Below are the maximum atomic spin moment, work function and surface energy of 13 films with (11-20) faces. All values come from PBEsol calculations run in GPAW.

```
crystal         crystal structure   film  max. spin moment of an atom (μB)  work function (eV)  surface energy (J/m²)
CeNiAs(11-20)            P6_3/mmc  4.0 Å                              0.73                3.64                   1.51
NaCrSe2(11-20)               R-3m  3.7 Å                              2.77                4.01                   0.52
Al2Co(11-20)                P-3m1  4.1 Å                              1.36                4.25                   1.77
AlCo(11-20)               WC type  6.8 Å                              1.03                4.27                   2.27
ZnCo(11-20)               WC type  7.7 Å                              1.58                4.36                   1.80
FeCo2(11-20)                P-3m1  4.9 Å                              2.86                4.37                   2.82
CoNi(11-20)                  R-3m  6.1 Å                              1.89                4.59                   2.82
MnSiSb2(11-20)               P3m1  8.1 Å                              3.11                4.65                   0.28
FeCoPt(11-20)                P3m1  6.6 Å                              2.95                4.73                   2.35
CrAgS2(11-20)                 R3m  3.5 Å                              2.65                4.81                   0.53
TiCrSb2(11-20)              P-3m1  4.0 Å                              2.67                4.92                   1.16
NiPt(11-20)                  R-3m  8.0 Å                              0.93                5.07                   2.41
Co2PBr(11-20)               P-6m2  4.8 Å                              1.10                5.24                   0.76
```

The largest maximum atomic spin moment in the table belongs to MnSiSb2(11-20), at 3.11 μB, and the smallest to CeNiAs(11-20), at 0.73 μB. Here, maximum atomic spin moment seems unrelated to surface energy. For the rest of the table the mean maximum atomic spin moment is 2.21 μB, whereas the 3 crystals that contain nickel average 1.18 μB.